Young's modulus and lattice parameter a calculated for crystals of space group I-4 that contain sulfur

Here the Young's modulus and lattice parameter a of 6 crystals of space group I-4 that contain sulfur are shown. Each value was calculated in SevenNet, with SevenNet-l3i5 as the method.

| crystal | Young's modulus (GPa) | a (Å) |
|---|---|---|
| GaTlCu2S4 | 58 | 5.482 |
| YGaCu2S4 | 37 | 5.491 |
| LiSiBS4 | 62 | 5.511 |
| ZnIn2S4 | 43 | 5.564 |
| InAg2BS4 | 45 | 5.704 |
| AlGaAg2S4 | 49 | 5.769 |

The largest lattice parameter a in the table is found for AlGaAg2S4 (5.769 Å), and the smallest lattice parameter a for GaTlCu2S4 (5.482 Å). From these values, no clear connection between lattice parameter a and Young's modulus can be drawn. If GaTlCu2S4 is compared with YGaCu2S4, almost equal values of lattice parameter a are found, 5.482 Å and 5.491 Å. The Young's modulus is clearly different, though: 58 GPa and 37 GPa.